## Band gaps computed for crystals that contain tellurium

Below are the band gaps of 6 crystals that contain tellurium. The calculations used LDA as implemented in Quantum ESPRESSO. Structure relaxation was done separately, with HSE06+D3, before these runs. The mean atomic mass is not a calculated result. It follows directly from the formula.

```
crystal	structure	mean atomic mass (u)	band gap (eV)
La2Te2S	R-3m	113	1.02
Te2C	Pnma	89	0.99
ScSiTe3	P-31m	91	0.49
Sb2TeSe2	R3m	106	0.44
P2Te2Se	R-3m	79	0.20
Bi2Te2Se	R-3m	150	0.15
```

The band gap is largest for La2Te2S, at 1.02 eV, and smallest for Bi2Te2Se, at 0.15 eV. Knowing the mean atomic mass of a crystal in this table tells little about its band gap.